Calculations with PBEsol, performed in VASP 6.6.1, provide the mean nearest-neighbour distance, density of states near the Fermi level and work function of the 13 films that contain tantalum shown below.

\begin{tabular}{lrrrrr}
\hline
crystal & crystal structure & film & mean nearest-neighbour distance (Å) & DOS within 0.2 eV of the Fermi level (states/eV per atom) & work function (eV) \\
\hline
Ta2Be(101) & I4/mcm & 7.5 Å & 2.4442 & 0.98 & 4.133 \\
Ta2In3(110) & – & 13 Å, Ta at the surface & 2.9035 & 1.70 & 4.828 \\
TaAlCuIr(110) & – & 8 Å, Ta at the surface & 2.5581 & 0.64 & 4.412 \\
TaWN2(100) & Imm2 & 4.3 Å & 2.0906 & 0.91 & 4.127 \\
TaSi2C3(11-20) & P3m1 & 7.9 Å & 1.8739 & 0.19 & 4.287 \\
Ta2NbN3(11-20) & – & 9 Å, Nb at the surface & 2.1467 & 0.50 & 4.096 \\
TaC(001) & rock salt & 8.9 Å & 2.1254 & 0.31 & 3.597 \\
TaAlCo2(110) & P4/mmm & 3.9 Å & 2.4538 & 1.02 & 4.408 \\
TaNb2C3(001) & I4/mmm & 6.7 Å & 2.1527 & 0.38 & 3.494 \\
Ta2GaC(10-10) & – & 8 Å, Ga at the surface & 2.2757 & 0.59 & 4.350 \\
TaN(10-10) & P-62m & 10.5 Å & 2.0165 & 0.44 & 3.893 \\
TaW2(001) & Fmmm & 20.3 Å & 2.7193 & 0.55 & 4.876 \\
TaW3(110) & Fm-3m & 6.7 Å & 2.7003 & 1.00 & 4.915 \\
\hline
\end{tabular}

- A larger mean nearest-neighbour distance tends to go with a larger work function, although the relation is not strict.
- Against this tendency, the work function of TaNb2C3(001) is smaller than that of TaSi2C3(11-20), 3.494 eV as opposed to 4.287 eV, even though TaNb2C3(001) has the larger mean nearest-neighbour distance of the two (2.1527 Å as opposed to 1.8739 Å).
- Of the crystals listed, TaW3(110) has the largest work function, at 4.915 eV, and TaNb2C3(001) has the smallest, at 3.494 eV.